We ran PET-OMat-S calculations in UPET for 9 crystals that contain ruthenium. The table shows the resulting mean nearest-neighbour distance and Debye temperature.

\begin{tabular}{lrrr}
\hline
crystal & structure & mean nearest-neighbour distance (Å) & elastic Debye temperature (K) \\
\hline
Al5Co2Ru3 & C2/m & 2.52 & 544.5 \\
RuSi & CsCl type & 2.54 & 531.8 \\
Cu3Ru & P4/mmm & 2.56 & 338.2 \\
TiTaPtRu & Pmmm & 2.74 & 308.4 \\
Ti2RuSi2 & P4/mbm & 2.46 & 548.0 \\
TaCoRhRu & Pmmm & 2.68 & 424.6 \\
CoRu2Mo & P-6m2 & 2.60 & 443.4 \\
AlGaNiRu & P4mm & 2.56 & 446.9 \\
Sc2AlRu & P4/mmm & 2.85 & 411.4 \\
\hline
\end{tabular}

Of all entries, Ti2RuSi2 has the highest Debye temperature, 548.0 K. TiTaPtRu has the lowest one, 308.4 K. On the whole, the Debye temperature is lower in crystals whose mean nearest-neighbour distance is larger. TaCoRhRu breaks the pattern when set beside Cu3Ru. Its mean nearest-neighbour distance is larger (2.68 Å against 2.56 Å). Its Debye temperature, however, is higher (424.6 K against 338.2 K).